Calculated values (r2SCAN, VASP) of the mean nearest-neighbour distance and minimum direct gap are tabulated for 11 crystals of space group Cm. The column of mean atomic mass was obtained from the formula alone.

```
crystal     mean nearest-neighbour distance (Å)  mean atomic mass (u)  minimum direct gap (eV)
MgCd5S6                                  2.5040                    65                      1.9
Hf2Sn2TeS7                               2.5615                    79                      0.2
Y3AlN4                                   2.0844                    44                      2.3
Zn2CdO3                                  2.0049                    49                      0.7
Sc2TiGeO7                                1.8360                    29                      4.7
YScIn2N4                                 2.2958                    52                      1.7
Si5Ge                                    2.3523                    36                      0.7
GeSnC2                                   2.0281                    54                      2.2
YScIn4N6                                 2.1445                    56                      1.8
ScAl3B2N6                                1.6727                    19                      1.9
GaIn3As2P2                               2.4854                    78                      0.6
```

Of all entries, the mean nearest-neighbour distance is largest for Hf2Sn2TeS7, at 2.5615 Å, and smallest for ScAl3B2N6, at 1.6727 Å. As a rule, the mean atomic mass rises with the mean nearest-neighbour distance in this table. Against the tendency, the mean atomic mass of Si5Ge is lower than that of GeSnC2 (36 u against 54 u), although Si5Ge has the larger mean nearest-neighbour distance (2.3523 Å against 2.0281 Å).